Using Quantum ESPRESSO at the PBE+D2 level, we have calculated the band gaps of 10 crystals that contain gallium, and the table below sets them side by side. The geometries entering these calculations come from a prior relaxation with PBE. Only the mean atomic mass stands apart from the calculated values, because it is determined by the formula.

```
crystal         structure  mean atomic mass (u)  band gap (eV)
Ga4In2Sb3As3         P3m1                 91.55           0.00
Al2GaAsP2            Imm2                 43.43           1.48
GaN             NiAs type                 41.87           1.09
AlGaFe2F10           C2/m                 28.46           0.57
Ga3InAs3N            Pmm2                 70.35           0.00
Al2GaIn4Sb7           R3m                102.52           0.00
Al2Ga3Sb2As3        I-4m2                 73.14           0.18
GaInB2N4            P-42m                 32.77           1.80
GaN           zinc blende                 41.87           1.58
Ga4Sb3As             P3m1                 89.89           0.00
```

Averaging over the 4 crystals that contain antimony, we obtain a band gap of 0.04 eV, whereas the rest of the table gives 1.09 eV. In most cases, a crystal with a higher mean atomic mass has a smaller band gap, though this should be read as a tendency rather than a strict rule. GaN (zinc blende) is one case that doesn't fit. Its mean atomic mass of 41.87 u is higher than the 28.46 u of AlGaFe2F10. Its band gap of 1.58 eV is larger than the 0.57 eV of AlGaFe2F10.